The following table contains the band gap on the k-point mesh and formation energy of 11 crystals that contain nickel. None of the values are measured. They were obtained from calculations with PBE+U in VASP 6.6.1. A gap below 0.1 eV counts as zero. The mean atomic mass needs no calculation, since it is determined by the formula of each crystal.

```
crystal               mean atomic mass (u)  gap on the k-point mesh (eV)  formation energy (eV/atom)
NaAlNiF6 (P321)                       24.7                           5.6                       -3.17
Sr2NiWO6 (I4/m)                       51.4                           3.6                       -2.62
Ba2NiO3F (P4/nmm)                     57.2                           0.0                       -2.57
CaNi2F8 (I422)                        28.1                           1.7                       -2.45
Li2Ni3O3F2 (I4/mmm)                   27.6                           3.6                       -1.99
Ba4Ni6MoO16 (Fmm2)                    46.4                           1.6                       -1.78
NiSO4 (Cmcm)                          25.8                           4.0                       -1.72
Ni4GeSnO8 (F-43m)                     39.6                           1.6                       -1.62
NiBiO3 (P-1)                          63.1                           0.7                       -1.37
Na7Ni5AgO10 (Cm)                      31.4                           0.5                       -1.24
Ni2CuAgO4 (P6_3/mmc)                  44.1                           0.0                       -0.91
```

A larger band gap on the k-point mesh usually goes together with a lower mean atomic mass in this table. Not every pair follows this rule. With 3.6 eV against 0.5 eV, Sr2NiWO6 has a larger band gap on the k-point mesh than Na7Ni5AgO10, but its mean atomic mass is higher: 51.4 u compared with 31.4 u. NiBiO3 also departs from the tendency. Its band gap on the k-point mesh of 0.7 eV is larger than the 0.0 eV of Ni2CuAgO4, yet its mean atomic mass, 63.1 u, is higher than that of Ni2CuAgO4, which is 44.1 u.